For 13 crystals of space group P-6m2, I calculated elastic constant C13, density and maximum zone-centre phonon frequency without LO shift with PET-MAD-S 1.6 in UPET 0.3.1, and the table collects them.

```
crystal	C13 (GPa)	density (g/cm³)	max. phonon at Γ, no LO shift (cm⁻¹)
Na2AlBC2	0.4	2.415	989.2
KBa6Sc	2.8	3.391	104.9
K6SeC	6.6	1.979	211.2
K2ZnCdP2	12.3	3.383	321.7
BaLu2Hf	16.6	9.117	124.0
La2Be3Sb4	21.4	4.918	556.6
MgCuSe2	29.3	4.633	306.5
InTl3C3	31.9	9.062	569.2
La2HfS2N2	38.9	6.439	508.1
ScZn2Te3H	39.9	6.376	804.6
TiNb5N6	61.9	7.855	673.5
GaIr2Sb	91.4	13.349	189.4
NbCu6Mo	119.9	9.143	258.2
```

In general, a higher elastic constant C13 comes with a higher density in this table. Against the tendency, ScZn2Te3H and BaLu2Hf stand the other way round in density: ScZn2Te3H has the higher elastic constant C13 (39.9 GPa vs. 16.6 GPa), but a density of 6.376 g/cm³, which is lower than 9.117 g/cm³. Averaged over the 3 crystals that contain potassium, the density is 2.918 g/cm³, compared with 7.331 g/cm³ for the rest. Of all entries, GaIr2Sb shows the highest density, 13.349 g/cm³, and K6SeC the lowest, 1.979 g/cm³.